## Lattice parameter a, density and lattice parameter b of crystals of space group P-1 that contain sulfur, computed values

The lattice parameter a, density and lattice parameter b of the 7 crystals of space group P-1 that contain sulfur in the following table are calculated values, obtained with PBEsol as implemented in GPAW. Unlike the other columns, the mean atomic mass is derived from the formula rather than calculated.

```json
[
  {"crystal": "KMoS2", "a (Å)": 6.76, "density (g/cm³)": 4.35, "b (Å)": 6.8839, "mean atomic mass (u)": 49.79},
  {"crystal": "Na3Y3Se2S4", "a (Å)": 6.90, "density (g/cm³)": 3.75, "b (Å)": 6.8981, "mean atomic mass (u)": 51.82},
  {"crystal": "Fe2SbAsS2", "a (Å)": 5.73, "density (g/cm³)": 6.86, "b (Å)": 5.8341, "mean atomic mass (u)": 62.08},
  {"crystal": "Pd3PtSe4S4", "a (Å)": 5.56, "density (g/cm³)": 6.57, "b (Å)": 5.6896, "mean atomic mass (u)": 79.87},
  {"crystal": "PdPtSe2S2", "a (Å)": 5.55, "density (g/cm³)": 7.01, "b (Å)": 5.6813, "mean atomic mass (u)": 87.26},
  {"crystal": "PdPt3Se4S4", "a (Å)": 5.52, "density (g/cm³)": 7.45, "b (Å)": 5.6558, "mean atomic mass (u)": 94.65},
  {"crystal": "Pb8Te6SeS", "a (Å)": 7.74, "density (g/cm³)": 8.35, "b (Å)": 8.9242, "mean atomic mass (u)": 158.39}
]
```

Of all the crystals in the table, Pb8Te6SeS shows the largest lattice parameter b (8.9242 Å) and PdPt3Se4S4 the smallest (5.6558 Å). The ranking by lattice parameter b and the ranking by lattice parameter a coincide entry for entry. The 3 crystals that contain platinum have a mean lattice parameter b of 5.6756 Å, while the remaining ones average 7.1351 Å.